For 10 crystals of three elements, the table gives the formation energies as calculated with PBE+D3(BJ) in VASP. The mean atomic mass follows from the formula alone and is not a result of the calculations.

```
crystal   structure  formation energy (eV/atom)  mean atomic mass (u)
Zr3VS8         P2/m                      −1.429                 48.42
AgH2N      P4_2/ncm                       0.203                 30.97
NbBiI          P3m1                      −0.113                142.93
InAlN2         Amm2                      −0.236                 42.45
Sc2I3Br3         R3                      −1.770                 88.79
LiInO2       P4/nmm                      −1.720                 38.44
Hf5Se3S7       P3m1                      −1.585                 90.25
Pt4Se7S          Pm                      −0.387                113.76
Ga8P3N5        P3m1                       0.080                 45.05
CuSn3O4        P4mm                      −1.087                 60.46
```

The formation energy ranges from −1.770 eV/atom for Sc2I3Br3 to 0.203 eV/atom for AgH2N. Knowing the mean atomic mass of a crystal here says little about its formation energy. Averaged over the 3 crystals that contain nitrogen, the formation energy is 0.016 eV/atom, compared with −1.156 eV/atom for the rest.